This memo covers 6 crystals of space group P1 that contain bromine. For each one the table gives density, lattice parameter c and lattice parameter b, as calculated with PBE in VASP.

| crystal | density (g/cm³) | c (Å) | b (Å) |
|---|---|---|---|
| Hf4As2BrClO4 | 8.76 | 5.98 | 5.78 |
| Pb4AsTe2Br | 7.61 | 9.18 | 9.13 |
| Pd4As3PBr4 | 5.92 | 6.91 | 6.88 |
| Pd4AsP3Br4 | 5.66 | 6.79 | 6.79 |
| ScAlBr5Cl | 3.85 | 6.95 | 6.54 |
| CsSrBr3 | 3.49 | 6.03 | 6.03 |

Sorting by lattice parameter c mostly sorts by lattice parameter b as well: crystals with a larger lattice parameter c generally show a larger lattice parameter b. Compare ScAlBr5Cl with Pd4As3PBr4: ScAlBr5Cl has the larger lattice parameter c, 6.95 Å against 6.91 Å, and still its lattice parameter b is smaller, 6.54 Å against 6.88 Å. The lattice parameter b is largest for Pb4AsTe2Br, at 9.13 Å, and smallest for Hf4As2BrClO4, at 5.78 Å.